# Table of change in volume per atom and distance to the site's neighbours for point defects in crystals that contain molybdenum

The following table covers 10 point defects in crystals that contain molybdenum and gives their change in volume per atom and distance to the site's neighbours as calculated with MACE-MPA-0 in MACE.

\begin{tabular}{lrrrr}
\hline
crystal & crystal structure & defect & change in volume (\%) & mean distance to neighbours (Å) \\
\hline
CrMo2N3 & P-6m2 & 25\% Sb & 9.49 & 2.655 \\
Ta3Mo3N4 & P4mm & 6.25\% P & 1.81 & 2.379 \\
Pt2WMo & Pmm2 & 25\% Au & 1.66 & 2.806 \\
Nb3MoN4 & Pmm2 & 8.33\% Sb & 1.50 & 2.339 \\
Co2NiMo2 & I4/mmm & Ga-doped, cell of 25 atoms & 1.08 & 2.615 \\
ZrMo2 & cubic Laves & 25\% W & 0.51 & 2.696 \\
Mo & bcc & Mn-doped, cell of 32 atoms & -0.50 & 2.716 \\
ScTaMo4 & F-43m & W-doped, cell of 24 atoms & -0.58 & 3.125 \\
MoC & WC type & 5.56\% Fe & -1.22 & 2.127 \\
MoN & P6\_3/mmc & 25\% Mn & -3.88 & 2.051 \\
\hline
\end{tabular}

The table shows no clear relation between the distance to the site's neighbours and the change in volume per atom. Splitting the table, the 4 crystals that contain nitrogen give a mean distance to the site's neighbours of 2.356 Å, the remaining ones 2.681 Å.